For 7 crystals of the CdI2 type, the table shows maximum zone-centre phonon frequency without LO shift, lattice parameter c, Fermi velocity and density of states near the Fermi level. These are results of LDA calculations run in VASP 6.6.1.

```
crystal,"max. phonon at Γ, no LO shift (cm⁻¹)",c (Å),mean Fermi velocity (×10⁵ m/s),DOS within 0.2 eV of the Fermi level (states/eV per atom)
MnCo2,324.0,5.88,2.96,1.5
MnFe2,303.2,5.88,3.06,1.6
MgAl2,284.1,7.09,11.64,0.4
TiTe2,282.4,6.33,4.62,0.5
TaSe2,270.9,6.12,5.98,0.5
Cu2Au,247.3,6.20,10.64,0.3
WMo2,244.0,2.70,7.74,0.6
```

The lowest density of states near the Fermi level is that of Cu2Au, 0.3 states/eV per atom. The highest is that of MnFe2, 1.6 states/eV per atom. A higher Fermi velocity tends to go with a lower density of states near the Fermi level, though not in every case. Not every pair follows the tendency. WMo2 has a higher Fermi velocity than TiTe2 (7.74 ×10⁵ m/s and 4.62 ×10⁵ m/s), but its density of states near the Fermi level is higher (0.6 states/eV per atom and 0.5 states/eV per atom).